The transverse speed of sound, minimum optical phonon frequency and density of crystals that contain magnesium

We report the calculated transverse speed of sound, minimum optical phonon frequency and density of 11 crystals that contain magnesium. All values come from PET-MAD-S 1.6 runs in UPET.

```
crystal             transverse speed of sound (km/s)  min. optical phonon at Γ (cm⁻¹)  density (g/cm³)
MgAg2GeSe4 (I-4)                               1.617                            22.69            5.056
MgZrInRu (P4mm)                                2.536                           104.67            7.180
MgSn2Sb2 (R-3m)                                1.986                            57.44            5.887
Mg2PBr (P3m1)                                  2.746                            79.09            2.896
MgRu6As2P2 (Amm2)                              2.952                            95.67            8.916
Mg2CdBi2 (P-3m1)                               1.011                            52.22            6.720
MgZn4O5 (I-4m2)                                2.844                            90.66            5.148
Mg3Pb5SeS7 (R3m)                               2.296                            26.13            6.228
MgHg4Se5 (I-4m2)                               1.374                            19.16            6.977
MgSnAsP (R3m)                                  2.328                            51.06            3.901
MgCu2GeSe4 (I-42m)                             2.121                            57.72            4.938
```

MgRu6As2P2 has the highest transverse speed of sound in the table at 2.952 km/s, while Mg2CdBi2 has the lowest at 1.011 km/s. A higher minimum optical phonon frequency mostly goes with a higher transverse speed of sound.

MgZrInRu departs from this trend: its minimum optical phonon frequency of 104.67 cm⁻¹ exceeds the 90.66 cm⁻¹ of MgZn4O5, yet its transverse speed of sound of 2.536 km/s is lower than the 2.844 km/s of MgZn4O5. Another counterexample involves MgSn2Sb2 and Mg3Pb5SeS7. Although MgSn2Sb2 has the higher minimum optical phonon frequency of the two (57.44 cm⁻¹ against 26.13 cm⁻¹), its transverse speed of sound of 1.986 km/s is lower than the value of 2.296 km/s for Mg3Pb5SeS7. Crystals that contain phosphorus, 3 in number, average 2.675 km/s in transverse speed of sound, while the rest average 1.973 km/s.